For 14 crystals of space group C2/m, the net spin moment per atom, density of states near the Fermi level and degree of spin polarisation near the Fermi level are given in the following table. The values were obtained from calculations with PBE in FLEUR. Before these calculations, the crystal structures had been relaxed with PBEsol. The mean atomic mass in the table is not a result of the calculations. It follows directly from the formula.

| crystal | net moment per atom (μB) | DOS within 0.2 eV of the Fermi level (states/eV per atom) | degree of spin polarisation (%) | mean atomic mass (u) |
|---|---|---|---|---|
| Co6Pd | 1.477 | 1.0 | 73 | 66 |
| CoPd2Rh | 0.874 | 1.3 | 36 | 94 |
| Mn3Fe4Co | 1.685 | 1.0 | 50 | 56 |
| Sr2ZrRuO6 | 0.200 | 0.3 | 98 | 46 |
| CoCu3 | 0.353 | 0.8 | 55 | 62 |
| CoNi2Rh | 0.949 | 1.2 | 48 | 70 |
| ZrMnAu | 0.963 | 0.8 | 2 | 114 |
| CoPt2Rh | 0.769 | 1.4 | 16 | 138 |
| CoCu4 | 0.286 | 0.7 | 53 | 63 |
| RuSnPb2O6 | 0.200 | 0.4 | 97 | 73 |
| Al2FeB6 | 0.224 | 0.2 | 10 | 19 |
| VBiTe4 | 0.219 | 0.8 | 42 | 128 |
| Co2Cu2Ag | 0.658 | 0.9 | 67 | 71 |
| In6FeMo | 0.309 | 0.6 | 45 | 105 |

It can be seen that density of states near the Fermi level and net spin moment per atom mostly rise together: the crystals with a higher density of states near the Fermi level usually have a larger net spin moment per atom. An exception to this tendency is formed by CoPt2Rh and Co6Pd. The density of states near the Fermi level of CoPt2Rh is higher (1.4 states/eV per atom against 1.0 states/eV per atom), yet its net spin moment per atom (0.769 μB) is smaller than that of Co6Pd (1.477 μB).

Another exception is seen when VBiTe4 is compared with In6FeMo. Although the density of states near the Fermi level of VBiTe4 is higher (0.8 states/eV per atom versus 0.6 states/eV per atom), the net spin moment per atom of VBiTe4 is smaller, with 0.219 μB against 0.309 μB. The series CoNi2Rh 0.949 μB, CoPd2Rh 0.874 μB, CoPt2Rh 0.769 μB shows what happens when one element is moved down its group of the periodic table: the net spin moment per atom decreases at every step. The 8 crystals that contain cobalt have a mean net spin moment per atom of 0.881 μB. For the others, a mean of 0.352 μB is found.